Calculations with r2SCAN, performed in the unnamed plane-wave code, provide the mean nearest-neighbour distance and band gap of the 10 crystals of space group I-42m gathered in the following table. The column for mean atomic mass is derived from the chemical formula rather than from the calculations.

\begin{tabular}{lrrr}
\hline
crystal & mean nearest-neighbour distance (Å) & mean atomic mass (u) & band gap (eV) \\
\hline
Cu2PS4 & 2.120 & 41 & 0.0 \\
BaLi2GeS4 & 2.418 & 44 & 2.6 \\
NbCu3S4 & 2.292 & 51 & 0.5 \\
MgCu2SnSe4 & 2.461 & 73 & 0.2 \\
ZrZnCu2Se4 & 2.446 & 75 & 1.0 \\
Nb3P & 2.580 & 77 & 0.0 \\
Al2CuAgTe4 & 2.618 & 92 & 1.0 \\
Mn2GaAgTe4 & 2.686 & 100 & 0.4 \\
CaRu4Sn6 & 2.661 & 105 & 0.0 \\
GaIn3Te4 & 2.893 & 116 & 0.2 \\
\hline
\end{tabular}

A larger mean nearest-neighbour distance generally goes along with a higher mean atomic mass in this set. Among the departures from this tendency is BaLi2GeS4. Its mean nearest-neighbour distance of 2.418 Å exceeds the 2.292 Å of NbCu3S4, whereas its mean atomic mass (44 u) is lower than the 51 u found for NbCu3S4. The largest mean nearest-neighbour distance in the table belongs to GaIn3Te4 (2.893 Å), and the smallest to Cu2PS4 (2.120 Å). The calculations leave open whether all of these crystals can be made. Several exist, so far, only on paper.